The values in the table are not measured but calculated: band gap on the k-point mesh and maximum atomic spin moment for 15 crystals that contain vanadium, obtained with r2SCAN in VASP 6.6.1. The structures were not relaxed with the same method: that step was done earlier with PBE+U. Zero stands for any gap under 0.1 eV.

```
crystal,gap on the k-point mesh (eV),max. spin moment of an atom (μB)
V7FeAg4O16 (Pm),0.00,4.09
VFeO2F2 (Pmc2_1),0.00,4.04
V4Cr3AgO12 (P1),0.00,3.01
Ti2VCuO6 (R3),0.00,1.92
V2Ga4O9 (Pbam),0.74,1.86
Na3VP2O8 (C2/c),0.78,1.86
Sr3V4O9 (C2),0.43,1.84
SrV2Bi2O7 (R32),1.03,1.71
Ca3V2O5F2 (I4/mmm),0.00,1.69
Ta3V4ReO20 (Pm),0.00,1.20
Cs2RbVF7 (P4/mbm),0.78,0.96
KLa2VO6 (C2/m),2.54,0.00
VCdCuO4 (Cmcm),1.15,0.00
MgV2F12 (I-42d),3.09,0.00
Cs4V2O7 (P6_3/mmc),3.75,0.00
```

If we order the crystals by maximum atomic spin moment, the band gap on the k-point mesh mostly falls along the list. Not every pair follows this. Although V2Ga4O9 has a larger maximum atomic spin moment than Ta3V4ReO20 (1.86 μB against 1.20 μB), its band gap on the k-point mesh is larger (0.74 eV against 0.00 eV).